## Results for crystals of four elements: formation energy and mean nearest-neighbour distance

The table below lists the formation energy and mean nearest-neighbour distance of 10 crystals of four elements, calculated with PET-OMAD-S in UPET. Unlike the other columns, the mean atomic mass comes straight from the formula and not from the calculations.

```json
[
  {"crystal": "MgHgTeSe", "structure": "Pmm2", "formation energy (eV/atom)": -0.5703, "mean atomic mass (u)": 107.87, "mean nearest-neighbour distance (Å)": 2.6609},
  {"crystal": "Ge3SnTe2Se2", "structure": "C2/m", "formation energy (eV/atom)": -0.2019, "mean atomic mass (u)": 93.72, "mean nearest-neighbour distance (Å)": 2.8614},
  {"crystal": "LuAlHgC2", "structure": "P-4m2", "formation energy (eV/atom)": 0.6236, "mean atomic mass (u)": 85.31, "mean nearest-neighbour distance (Å)": 2.3275},
  {"crystal": "ScRh6Se2C2", "structure": "Pm", "formation energy (eV/atom)": -0.1746, "mean atomic mass (u)": 76.76, "mean nearest-neighbour distance (Å)": 2.1120},
  {"crystal": "Ta3Nb3CN5", "structure": "Cm", "formation energy (eV/atom)": -1.2207, "mean atomic mass (u)": 75.30, "mean nearest-neighbour distance (Å)": 2.1839},
  {"crystal": "Al2GaInP4", "structure": "Pmm2", "formation energy (eV/atom)": -0.4265, "mean atomic mass (u)": 45.30, "mean nearest-neighbour distance (Å)": 2.3823},
  {"crystal": "Na2SrGeS4", "structure": "I-42m", "formation energy (eV/atom)": -1.1674, "mean atomic mass (u)": 41.81, "mean nearest-neighbour distance (Å)": 2.4420},
  {"crystal": "AlGa2AsN4", "structure": "P-4m2", "formation energy (eV/atom)": -0.3189, "mean atomic mass (u)": 37.17, "mean nearest-neighbour distance (Å)": 1.9588},
  {"crystal": "ScAl2GaN4", "structure": "P4mm", "formation energy (eV/atom)": -1.1842, "mean atomic mass (u)": 28.08, "mean nearest-neighbour distance (Å)": 2.0153},
  {"crystal": "Na2Mg2CS", "structure": "Pmm2", "formation energy (eV/atom)": -0.0665, "mean atomic mass (u)": 23.11, "mean nearest-neighbour distance (Å)": 2.4258}
]
```

The formation energy and the mean atomic mass vary here without any evident relation to each other. The highest formation energy in the table belongs to LuAlHgC2 and the lowest formation energy to Ta3Nb3CN5.